Lattice parameter a and band gap for a set of crystals of space group R3

The table below lists the lattice parameter a and band gap of 7 crystals of space group R3, calculated with PBEsol+U in VASP 6.6.1.

```
crystal,a (Å),band gap (eV)
CaTiSb2S6,6.7098,0.7
TiZnSb2S6,6.5496,0.7
MgTiSb2S6,6.6042,0.7
TiCdSb2S6,6.6690,0.8
NaTi2BiO6,5.4901,2.7
Zn2SiSnO6,5.0103,2.9
HfZn2SiO6,5.0149,4.3
```

At 6.7098 Å, the lattice parameter a of CaTiSb2S6 is the largest listed here. The smallest value, 5.0103 Å, is that of Zn2SiSnO6. As a rule, though with some exceptions, the crystals with the larger band gaps have the smaller lattice parameters a. For TiCdSb2S6 (band gap 0.8 eV, lattice parameter a 6.6690 Å) and TiZnSb2S6 (band gap 0.7 eV, lattice parameter a 6.5496 Å), the tendency fails: the larger band gap belongs to TiCdSb2S6, yet its lattice parameter a is larger. Among the 4 crystals that contain sulfur, the lattice parameter a averages 6.6331 Å, while the others average 5.1718 Å. Whether each of these crystals can actually be made is not decided by such calculations, and some exist only on paper.